# Films with (100) faces: minimum direct gap, ionisation energy, mean nearest-neighbour distance and surface energy

We have now calculated the minimum direct gap, ionisation energy, mean nearest-neighbour distance and surface energy for 21 films with (100) faces, using r2SCAN in the unnamed plane-wave code, and the results are collected in the table.

| crystal | crystal structure | film | minimum direct gap (eV) | ionisation energy (eV) | mean nearest-neighbour distance (Å) | surface energy (J/m²) |
|---|---|---|---|---|---|---|
| Ca2PtO4(100) | Pbam | 5.7 Å | 0.762 | 4.09 | 2.07 | 1.97 |
| MgNb2S4(100) | Pnnm | 5.7 Å | 0.523 | 4.17 | 2.43 | 1.21 |
| Mg2ZnCdSe4(100) | I-42m | 11.8 Å | 0.944 | 6.24 | 2.45 | 1.14 |
| Mg2AlAgS4(100) | I-42m | 8.5 Å | 2.092 | 6.48 | 2.29 | 0.96 |
| Zn2GaNO2(100) | Cmc2_1 | 9.6 Å | 1.887 | 5.74 | 1.91 | 0.95 |
| Ba2SnPbO6(100) | I4/m | 5.9 Å | 1.615 | 5.44 | 2.14 | 0.92 |
| ZrTiO4(100) | Pmma | 7.8 Å | 3.316 | 6.95 | 1.92 | 0.85 |
| Al2O3(100) | C2/m | 17.4 Å | 5.469 | 7.12 | 1.78 | 0.80 |
| KLaTiO4(100) | P4/nmm | 3.8 Å | 4.084 | 5.54 | 2.06 | 0.79 |
| InAg2BS4(100) | I-4 | 8.3 Å | 1.628 | 5.80 | 2.12 | 0.70 |
| LaTaSiGeO8(100) | I-4m2 | 10.4 Å | 3.107 | 7.14 | 1.77 | 0.69 |
| Li2GeO3(100) | Cmc2_1 | 4.8 Å | 4.442 | 6.32 | 1.78 | 0.67 |
| Al4GaSb5(100) | Imm2 | 6.5 Å | 0.497 | 5.08 | 2.66 | 0.66 |
| Mg2CdSeS2(100) | Cmc2_1 | 6.2 Å | 3.231 | 6.32 | 2.42 | 0.62 |
| CdSn2O3(100) | C2/m | 9.1 Å | 1.796 | 4.57 | 2.13 | 0.60 |
| Ag2S3(100) | Fdd2 | 15.0 Å | 1.222 | 5.48 | 2.23 | 0.49 |
| Ga2In3As5(100) | Imm2 | 4.2 Å | 1.849 | 5.42 | 2.48 | 0.49 |
| Ga2AgAsSe2(100) | I-4m2 | 4.0 Å | 0.369 | 4.54 | 2.38 | 0.41 |
| Ag2GeTeS2(100) | Imm2 | 6.2 Å | 1.116 | 5.42 | 2.35 | 0.32 |
| SrCl2(100) | Pnnm | 16.5 Å | 5.731 | 7.80 | 2.87 | 0.29 |
| Ag2SnSeS2(100) | Cmc2_1 | 6.1 Å | 1.922 | 5.96 | 2.43 | 0.20 |

At the top end of the ionisation energy column is SrCl2(100) (7.80 eV), and at the bottom end is Ca2PtO4(100) (4.09 eV). As a rough rule here, the larger the minimum direct gap, the higher the ionisation energy. A case that breaks the pattern is Ga2In3As5(100) next to Mg2ZnCdSe4(100). Its minimum direct gap is larger, 1.849 eV compared with 0.944 eV, and still its ionisation energy is lower, 5.42 eV compared with 6.24 eV.